In this section we compare 14 selenium vacancies. With PBEsol in VASP 6.6.1, we calculate their maximum shift of a host atom and outward shift of the neighbours, which the table lists.

\begin{tabular}{lrrrr}
\hline
crystal & crystal structure & defect & max. shift of a host atom (Å) & mean outward shift of neighbours (Å) \\
\hline
Ca4Te3Se & Pm-3m & Se vacancy, cell of 31 atoms & 0.22 & 0.22 \\
In2CdSe4 & P-42m & Se vacancy, cell of 27 atoms & 0.54 & -0.13 \\
Zn3Cd3Se2S4 & P3m1 & Se vacancy (next to 1 Cd and 3 Zn), cell of 35 atoms & 0.82 & -0.14 \\
Te5Se7 & P1 & Se vacancy (site 5 of 7), cell of 35 atoms & 0.45 & -0.19 \\
K6MnSe4 & P6\_3mc & Se vacancy (7-fold site), cell of 43 atoms & 0.13 & 0.13 \\
InSbSe3 & – & Se vacancy (next to 4 In and 2 Sb), sheet, cell of 19 atoms & 0.41 & 0.01 \\
PtSe2 & – & Se vacancy, sheet, cell of 35 atoms & 0.08 & -0.02 \\
OsSe2 & Pa-3 & Se vacancy, cell of 23 atoms & 0.21 & 0.01 \\
ZnCd5Te3Se3 & Cm & Se vacancy (site 2 of 3), cell of 35 atoms & 0.83 & -0.25 \\
CdHgTeSe & P3m1 & Se vacancy, cell of 35 atoms & 1.82 & -0.15 \\
Te2Se7 & P1 & Se vacancy (site 5 of 7), cell of 35 atoms & 0.20 & -0.05 \\
SnPbSe2 & P4/mmm & Se vacancy (next to 2 Pb and 4 Sn), cell of 31 atoms & 0.21 & -0.09 \\
Pt4TeSe4S3 & P3m1 & Se vacancy (site 2 of 2), cell of 35 atoms & 0.09 & -0.01 \\
MgZn5Se3S3 & P3m1 & Se vacancy (site 3 of 3), cell of 35 atoms & 0.65 & -0.32 \\
\hline
\end{tabular}

The maximum shift of a host atom ranges from 0.08 Å for the Se vacancy in PtSe2 up to 1.82 Å for the Se vacancy in CdHgTeSe. Most crystals follow one pattern here: the larger the maximum shift of a host atom, the smaller the outward shift of the neighbours. The trend breaks for the Se vacancy in Ca4Te3Se and the Se vacancy in PtSe2. Although the maximum shift of a host atom of the Se vacancy in Ca4Te3Se is larger (0.22 Å, compared with 0.08 Å for the Se vacancy in PtSe2), the outward shift of the neighbours of the Se vacancy in Ca4Te3Se is larger (0.22 Å, compared with -0.02 Å).